Crystals with the bcc structure: lattice parameter a and density of states near the Fermi level

Below are lattice parameter a and density of states near the Fermi level for 10 crystals with the bcc structure, as obtained from calculations with optB88-vdW in SIESTA 5.4.2.

```
crystal   a (Å)  DOS within 0.2 eV of the Fermi level (states/eV per atom)
Fe       2.8257                                                        0.9
Cu       2.8769                                                        0.3
Ru       3.0629                                                        2.1
Nb       3.3056                                                        1.5
Na       4.1463                                                        0.4
Ag       3.2990                                                        0.3
Ta       3.3106                                                        1.4
Au       3.2963                                                        0.3
Pt       3.1718                                                        1.0
Li       3.4060                                                        0.5
```

Density of states near the Fermi level and lattice parameter a show no consistent connection in these data. The lattice parameter a ranges from 2.8257 Å for Fe to 4.1463 Å for Na.